**A look at surface energy, minimum direct gap, electron affinity and ionisation energy in films with (10-10) faces**

For 11 films with (10-10) faces, we calculated the surface energy, minimum direct gap, electron affinity and ionisation energy. The calculations used PBE and were carried out in Quantum ESPRESSO.

```
crystal         crystal structure    film  surface energy (J/m²)  minimum direct gap (eV)  electron affinity (eV)  ionisation energy (eV)
BN(10-10)                wurtzite  13.3 Å                    2.0                    4.653                   2.599                    6.48
LiI(10-10)               wurtzite   7.9 Å                    0.1                    4.465                   2.129                    6.59
K2PtF6(10-10)               P-3m1  10.2 Å                    0.2                    2.529                   3.314                    5.84
AlP(10-10)               wurtzite  13.5 Å                    0.8                    1.934                   3.917                    5.67
AlGa5N6(10-10)               P31m   9.6 Å                    1.6                    1.911                   3.978                    5.89
BP(10-10)                wurtzite  11.1 Å                    1.5                    1.521                   4.456                    5.03
NaS(10-10)                  P-62m  11.1 Å                    0.4                    1.092                   3.471                    3.77
ZnS(10-10)                 P6_3mc  11.1 Å                    0.7                    0.943                   4.211                    5.15
HgS(10-10)                 P6_3mc   3.7 Å                    0.1                    0.578                   4.912                    5.49
LiZnSb(10-10)              P6_3mc   7.7 Å                    0.7                    0.541                   3.772                    4.03
InSb(10-10)              wurtzite  12.1 Å                    0.3                    0.496                   4.048                    4.54
```

The minimum direct gap and the electron affinity mostly pull in opposite directions. A larger minimum direct gap usually comes with a smaller electron affinity. BP(10-10) and LiZnSb(10-10) go against this tendency. BP(10-10) has the larger minimum direct gap, 1.521 eV against 0.541 eV. Yet its electron affinity is larger, 4.456 eV against 3.772 eV. The electron affinity is largest for HgS(10-10) (4.912 eV) and smallest for LiI(10-10) (2.129 eV).